# Table of mean nearest-neighbour distance and density for crystals of three elements

Calculations with PET-MAD-S 1.6 in UPET were carried out for 14 crystals of three elements, and the resulting mean nearest-neighbour distance and density are collected below.

```
crystal           mean nearest-neighbour distance (Å)  density (g/cm³)
RbBiS2 (R-3m)                                    2.98            5.129
K2NaCl3 (I4/mmm)                                 2.93            2.032
Ag2IBr (P4/nmm)                                  2.86            6.527
Sr2BiH (P4/mmm)                                  2.85            5.113
Mg4HgTe5 (R3m)                                   2.80            4.556
LaNbSe4 (P-4m2)                                  2.77            5.838
CuAuSn2 (R-3)                                    2.63            9.901
TiCuRu2 (P4/mmm)                                 2.61            9.500
In3SbP2 (P3m1)                                   2.59            5.117
SiGe2Sn (C2/m)                                   2.46            4.870
GaBAs2 (R3m)                                     2.18            5.311
Al4SiC2 (R3m)                                    2.11            2.772
K2TiF6 (P-3m1)                                   2.07            3.085
Cu2HN (R3m)                                      1.51            6.238
```

For the crystals listed, the density shows no clear dependence on the mean nearest-neighbour distance. Values of the density range from 2.032 g/cm³ for K2NaCl3 to 9.901 g/cm³ for CuAuSn2.